Band gap, surface energy, ionisation energy and electron affinity across films with (001) faces that contain sulfur

Here are 13 films with (001) faces that contain sulfur with their band gap, surface energy, ionisation energy and electron affinity. The values come from PBEsol calculations run in VASP.

\begin{tabular}{lrrrrrr}
\hline
crystal & crystal structure & film & band gap (eV) & surface energy (J/m²) & ionisation energy (eV) & electron affinity (eV) \\
\hline
AlGaS3(001) & C2/m & 6.8 Å & 1.921 & 0.69 & 6.7 & 4.7 \\
Na3AsS4(001) & I-43m & 7.0 Å & 2.146 & 0.29 & 6.2 & 4.0 \\
Na4SnS4(001) & P-42\_1c & 10.4 Å & 2.113 & 0.39 & 5.9 & 3.8 \\
MgS(001) & rock salt & 5.2 Å & 3.263 & 0.45 & 5.8 & 2.5 \\
InS(001) & Pnnm & 3.9 Å & 1.397 & 0.19 & 5.6 & 4.2 \\
PtSnS(001) & P2\_13 & 6.1 Å & 0.826 & 0.56 & 5.5 & 4.6 \\
CdS(001) & rock salt & 10.8 Å & 0.316 & 0.37 & 5.2 & 4.9 \\
ThS2(001) & Pnma & 12.8 Å & 1.492 & 0.72 & 5.2 & 3.7 \\
BaSeS3(001) & P2\_1/m & 13.6 Å & 1.018 & 0.18 & 4.9 & 3.9 \\
Cu2S(001) & P4\_32\_12 & 5.2 Å & 1.123 & 0.60 & 4.7 & 3.6 \\
SrS(001) & rock salt & 9.0 Å & 2.395 & 0.44 & 4.5 & 2.1 \\
Na2S(001) & Pnma & 12.5 Å & 1.911 & 0.41 & 3.9 & 2.0 \\
KHgS(001) & C2/m & 21.3 Å & 1.043 & 0.17 & 3.0 & 2.0 \\
\hline
\end{tabular}

There is a general tendency for the electron affinity to be larger where the ionisation energy is higher, with some exceptions. It doesn't hold for Na4SnS4(001) and CdS(001). With 5.9 eV against 5.2 eV, Na4SnS4(001) has the higher ionisation energy of the two, yet its electron affinity (3.8 eV) is smaller than that of CdS(001) (4.9 eV). Compare Na4SnS4(001) (ionisation energy 5.9 eV, electron affinity 3.8 eV) with MgS(001) (ionisation energy 5.8 eV, electron affinity 2.5 eV): close in the first, clearly apart in the second.